We calculate the elastic constant C11 and elastic constant C33 of 10 crystals that contain oxygen. We use rigid-ion Morse and run the calculations in LAMMPS. The table below shows the results.

| crystal | C11 (GPa) | C33 (GPa) |
|---|---|---|
| Ba2SrTi3O9 (P-3m1) | 311.1 | 334.9 |
| CoNi5O6 (P-3m1) | 338.9 | 340.3 |
| CaZnFe4O8 (R3m) | 278.2 | 292.5 |
| Ba3ZrSn2O9 (P-3m1) | 286.4 | 284.6 |
| Ba2SrSn3O9 (P-3m1) | 278.8 | 279.2 |
| ZrSi2SnO8 (I-4m2) | 461.4 | 408.1 |
| ZrNiO3 (R-3) | 295.8 | 229.2 |
| CaZn5O6 (P-4m2) | 196.1 | 152.7 |
| Ba4SrO5 (I4/m) | 126.7 | 140.6 |
| Mg3ZnO4 (P3m1) | 176.6 | 182.7 |

Crystals with a higher elastic constant C11 mostly have a higher elastic constant C33 as well. An exception is ZrNiO3 against CaZnFe4O8. Its elastic constant C11 is higher (295.8 GPa against 278.2 GPa), yet its elastic constant C33 is lower (229.2 GPa against 292.5 GPa).